Density and volume per atom of crystals of three elements: calculated values

Calculations with PBEsol in the unnamed code were made for 12 crystals of three elements, and the density and volume per atom obtained from them are listed below. No calculation was needed for the mean atomic mass, which was obtained from the formula of each crystal.

| crystal | structure | mean atomic mass (u) | density (g/cm³) | volume per atom (Å³) |
|---|---|---|---|---|
| AlGa3Sb4 | Cc | 90.40 | 5.2 | 28.66 |
| Zn2TeSe | Cm | 84.33 | 5.6 | 25.02 |
| Au4GePb | I-4m2 | 177.95 | 14.8 | 20.00 |
| YPd2Si2 | I4/mmm | 71.58 | 7.2 | 16.62 |
| InPd6Sn | Fm-3m | 109.01 | 11.6 | 15.66 |
| TiPtSi | Pnma | 90.34 | 10.3 | 14.54 |
| V2ZnAl5 | Cmmm | 37.77 | 4.4 | 14.32 |
| MgGeO2 | P2_1/m | 32.23 | 4.0 | 13.45 |
| Sr2RhO4 | I4/mmm | 48.88 | 6.1 | 13.38 |
| Al2NiRu | P4/mmm | 53.43 | 7.1 | 12.52 |
| ZrHfH4 | R-3m | 45.62 | 8.6 | 8.76 |
| CoRuB2 | I-4m2 | 45.41 | 8.7 | 8.63 |

The volume per atom ranged from 8.63 Å³ for CoRuB2 to 28.66 Å³ for AlGa3Sb4. The mean atomic mass and the volume per atom went largely together: a higher mean atomic mass usually came with a larger volume per atom. One exception was InPd6Sn: its mean atomic mass was higher than that of Zn2TeSe (109.01 u against 84.33 u), yet its volume per atom, 15.66 Å³, was smaller than the 25.02 Å³ of Zn2TeSe.